In the table that follows, 11 point defects in crystals that contain selenium are listed together with their change in volume per atom and distance to the site's neighbours. These values were not measured but calculated, with MACE-MPA-0+D3(BJ) in MACE 0.3.16.

```
crystal      crystal structure                      defect  change in volume (%)  mean distance to neighbours (Å)
GaInSeS                  P-6m2  Sb-doped, cell of 32 atoms                  0.40                           2.6049
Cd8Te5Se3                   Pm                    12.5% In                  1.07                           2.7809
Mo4Se5S3                  P3m1  Nb-doped, cell of 36 atoms                  0.31                           2.5168
Ga2SeS                   P-6m2  Ge-doped, cell of 32 atoms                 −0.22                           2.3904
Al2SeS                     R3m                    6.25% Fe                 −0.16                           2.3948
VAg3Se3S                   R3m   P-doped, cell of 32 atoms                  0.20                           2.3483
SnSeS                     P3m1  Sb-doped, cell of 36 atoms                  0.53                           2.9063
Al4TeSeS2                 P3m1  Hg-doped, cell of 32 atoms                  1.97                           2.6816
In8Te3Se3S2               P3m1                    12.5% Si                 −2.91                           2.4936
WMoSe2S2                 P-6m2  Te-doped, cell of 24 atoms                  2.93                           2.6970
Ga4Se3S                   P3m1   I-doped, cell of 32 atoms                  0.41                           2.7371
```

Among the crystals of the table, Sb-doped SnSeS had the largest distance to the site's neighbours, at 2.9063 Å, and P-doped VAg3Se3S the smallest, at 2.3483 Å. The distance to the site's neighbours and the change in volume per atom went largely together: a larger distance to the site's neighbours usually came with a larger change in volume per atom. This did not hold for Sb-doped SnSeS and Te-doped WMoSe2S2. The distance to the site's neighbours of Sb-doped SnSeS was larger (2.9063 Å against 2.6970 Å), while its change in volume per atom was smaller (0.53 % against 2.93 %).